### Crystals of two elements, calculated density and volume per atom

The table lists the density and volume per atom of 9 crystals of two elements, calculated with PBE in the unnamed code. The formula, not the calculation, gives the mean atomic mass. Compared with measurement, PBE usually gives slightly larger volumes and hence slightly lower densities.

| crystal | density (g/cm³) | mean atomic mass (u) | volume per atom (Å³) |
|---|---|---|---|
| NiCu5 (P-62m) | 8.866 | 63 | 11.8 |
| FeNi3 (P6/mmm) | 7.969 | 58 | 12.1 |
| Zn8H (Fm-3m) | 6.877 | 58 | 14.1 |
| Ru3Mo2 (P6_3/mmc) | 11.272 | 99 | 14.6 |
| Si4S (R-3m) | 2.232 | 29 | 21.5 |
| Si2Br (P6/mmm) | 3.306 | 45 | 22.8 |
| Ga2Cl (I4/mmm) | 3.362 | 58 | 28.8 |
| In5Sb (F-43m) | 6.607 | 116 | 29.1 |
| NaY (Pmma) | 2.760 | 56 | 33.7 |

- As a rule, the volume per atom is smaller where the density is higher.
- In5Sb is an exception: its density is higher than that of Si4S (6.607 g/cm³ against 2.232 g/cm³), yet its volume per atom is larger (29.1 Å³ against 21.5 Å³).
- Although In5Sb has the larger volume per atom, it is the denser of the two because its atoms are heavier on average: 116 u against 29 u for Si4S.
- The volume per atom is largest for NaY and smallest for NiCu5, at 33.7 Å³ and 11.8 Å³.